# Overview of the calculated effective electron mass, density and minimum direct gap of crystals that contain silicon

Listed below are the effective electron mass, density and minimum direct gap of 6 crystals that contain silicon, as calculated with SCAN using VASP.

```
crystal      structure  electron mass (mₑ)  density (g/cm³)  minimum direct gap (eV)
SiO2          I4_1/amd                0.42              3.9                    7.912
SiC        zinc blende                0.29              3.2                    5.066
Mg4SiSnO8        F-43m                0.36              4.3                    3.915
SnSiO4              Cc                0.51              3.6                    3.817
HfSi2SnO8         Cmmm                0.41              6.7                    3.620
Si3GeSnC3           C2                0.24              4.7                    0.653
```

Of the crystals listed, HfSi2SnO8 has the highest density (6.7 g/cm³) and SiC the lowest density (3.2 g/cm³). Where the minimum direct gap is larger, the density is mostly lower. This trend is not followed by SiO2 and SiC. For SiO2, the minimum direct gap is 7.912 eV and the density is 3.9 g/cm³, while for SiC they are 5.066 eV and 3.2 g/cm³. Thus the minimum direct gap of SiO2 is larger, but its density is higher.